Each row holds one of 7 films with (100) faces, together with its electron affinity and band gap. The values come from vdW-DF calculations run in SIESTA. All structures were first relaxed with PBEsol, and these relaxed structures were used here.

```
crystal           crystal structure              film  electron affinity (eV)  band gap (eV)
Sr2ZrTiO6(100)                 I4/m            11.2 Å                   2.913           3.05
MgCd4Te3Se2(100)              I-4m2             4.5 Å                   3.236           2.08
GaIn2As3(100)                 I-4m2             8.4 Å                   3.877           0.99
SiGe4(100)                     C2/m  17.2 Å, H-capped                   3.764           0.83
Si2Sn(100)                     Imma   6.1 Å, H-capped                   3.697           1.10
Pb5Te2Se3(100)                 C2/m            12.7 Å                   3.768           1.02
MgSiO3(100)                    C2/m             6.2 Å                   2.771           5.08
```

Of all entries, GaIn2As3(100) has the largest electron affinity (3.877 eV) and MgSiO3(100) the smallest (2.771 eV). On the whole, electron affinity and band gap move in opposite directions: where the electron affinity is larger, the band gap tends to be smaller. For GaIn2As3(100) and SiGe4(100) the tendency is reversed: electron affinity 3.877 eV against 3.764 eV, band gap 0.99 eV against 0.83 eV, so GaIn2As3(100) has the larger electron affinity but the larger band gap.